Calculated densities of states near the Fermi level of crystals that contain titanium

The table below lists the densities of states near the Fermi level of 20 crystals that contain titanium, as calculated with PW91 in SIESTA. It should be mentioned that the crystal structures had been relaxed with PBE before these values were calculated. The column of mean atomic masses is derived from the formulas and not from the calculations.

```
crystal      structure  mean atomic mass (u)  DOS within 0.2 eV of the Fermi level (states/eV per atom)
TiCrCo4          F-43m                    56                                                      1.343
Sr2TiNbO6       P4/mmm                    41                                                      0.200
HfTiSi2         P2_1/m                    71                                                      0.290
Ti2CrN3           Immm                    32                                                      0.371
TiAl2Co         P4/mmm                    40                                                      0.784
TiSiGe            C2/c                    50                                                      0.367
Ti4NbN5           Immm                    35                                                      0.452
Ti3Nb2N5          R-3m                    40                                                      0.403
TiIrSi2         Pmn2_1                    74                                                      0.529
HfTi3Si4          Pmm2                    54                                                      0.515
TiNbB2          Pmn2_1                    41                                                      0.389
TiMoSi4           F222                    43                                                      0.357
La2ScTiO6       P4/mmm                    47                                                      0.439
Ti3Co3Si2Ge      P-62m                    50                                                      0.776
La2TiRuO6       P4/mmm                    52                                                      0.250
Zr2Ti2NbN5        C2/m                    44                                                      0.398
Hf4TiCN4           R3m                    83                                                      0.300
ScTiO3            R-3c                    28                                                      0.423
ZrTi2MoN4          R3m                    42                                                      0.465
TiNbO4           I-4m2                    34                                                      0.572
```

For these crystals, knowing the density of states near the Fermi level tells us little about the mean atomic mass.